Formation energy and volume per atom of crystals of space group I4/mmm

Calculated values of formation energy and volume per atom for 19 crystals of space group I4/mmm follow. Method: r2SCAN. Program: the unnamed code. The mean atomic mass is taken from the formula, not from any calculation.

| crystal | formation energy (eV/atom) | volume per atom (Å³) | mean atomic mass (u) |
|---|---|---|---|
| Sr2CaMgF8 | -4.033 | 13.9 | 32.63 |
| Ca2SiO4 | -3.175 | 10.6 | 24.61 |
| SrCa5Nb2O8 | -2.606 | 13.1 | 37.61 |
| HfTi3N4 | -1.910 | 10.1 | 47.26 |
| Li2PbSb2O7 | -1.665 | 11.9 | 48.05 |
| Nb4CN2 | -0.977 | 12.2 | 58.81 |
| In2Ge3O6 | -0.940 | 14.4 | 49.41 |
| Al2NiPt | -0.845 | 13.2 | 76.93 |
| TaPt2 | -0.811 | 16.2 | 190.37 |
| Sc2GaC2 | -0.545 | 13.7 | 36.73 |
| Ti2TaNbAl4 | -0.385 | 16.4 | 59.69 |
| NbAl2 | -0.170 | 16.3 | 48.96 |
| TaNb2W5 | -0.070 | 16.5 | 160.75 |
| Pt3Rh5 | -0.018 | 14.3 | 137.47 |
| TaV6 | 0.015 | 14.0 | 69.51 |
| W3Ge4 | 0.119 | 15.1 | 120.29 |
| Cu5Ag3 | 0.129 | 13.7 | 80.17 |
| InSn3 | 0.170 | 27.0 | 117.74 |
| ZnBi2 | 0.222 | 27.8 | 161.11 |

The volume per atom ranges from 10.1 Å³ for HfTi3N4 to 27.8 Å³ for ZnBi2. Volume per atom and formation energy tend to rise together: a larger volume per atom mostly means a higher formation energy. TaPt2 and Cu5Ag3 run against the tendency. TaPt2 has the larger volume per atom, 16.2 Å³ against 13.7 Å³, yet the lower formation energy, -0.811 eV/atom against 0.129 eV/atom. Another exception concerns Sr2CaMgF8, whose volume per atom of 13.9 Å³ is larger than the 12.2 Å³ of Nb4CN2, but whose formation energy of -4.033 eV/atom is lower than the -0.977 eV/atom of Nb4CN2. With almost equal volume per atom, 13.9 Å³ for Sr2CaMgF8 and 13.7 Å³ for Sc2GaC2, the two differ clearly in formation energy: -4.033 eV/atom against -0.545 eV/atom.